Maximum zone-centre phonon frequency without LO shift and Debye temperature of crystals that contain lithium: calculated values

The table lists the maximum zone-centre phonon frequency without LO shift and Debye temperature of 17 crystals that contain lithium, as calculated with PBEsol in VASP 6.6.1. It should be kept in mind that the mean atomic mass is given by the formula alone.

| crystal | structure | max. phonon at Γ, no LO shift (cm⁻¹) | elastic Debye temperature (K) | mean atomic mass (u) |
|---|---|---|---|---|
| LiAlO2 | P4_12_12 | 830 | 662 | 16.48 |
| LiFeN | P6_3mc | 750 | 515 | 25.60 |
| LiGaC | P6_3/mmc | 658 | 493 | 29.56 |
| Li2ZrN2 | P-3m1 | 628 | 791 | 26.62 |
| Li5HfAs2N | P4/mmm | 617 | 438 | 41.89 |
| LiZnF3 | Pnma | 500 | 436 | 25.86 |
| LiBeSb | P4/nmm | 491 | 294 | 45.90 |
| LiTlSe2 | I-42d | 360 | 157 | 92.32 |
| Li2CuPb | F-43m | 359 | 257 | 71.16 |
| Li2MgPb | P6_3/mmc | 352 | 250 | 61.35 |
| LiCdN | half-Heusler | 339 | 328 | 44.45 |
| LiF | rock salt | 315 | 735 | 12.97 |
| LiAg7 | Fm-3m | 291 | 256 | 95.25 |
| LiAuI2 | R3m | 288 | 106 | 114.43 |
| LiAlSn | half-Heusler | 281 | 343 | 50.88 |
| LiCl | rock salt | 209 | 432 | 21.20 |
| NaLiBr2 | P4/mmm | 190 | 240 | 47.43 |

Of all entries, Li2ZrN2 has the highest Debye temperature, at 791 K, while LiAuI2 has the lowest, at 106 K. A tendency is seen for the Debye temperature to fall as the mean atomic mass rises: a higher mean atomic mass mostly goes with a lower Debye temperature. An exception is found in LiGaC and LiCl: the mean atomic mass of LiGaC is higher (29.56 u against 21.20 u), yet its Debye temperature is higher (493 K against 432 K).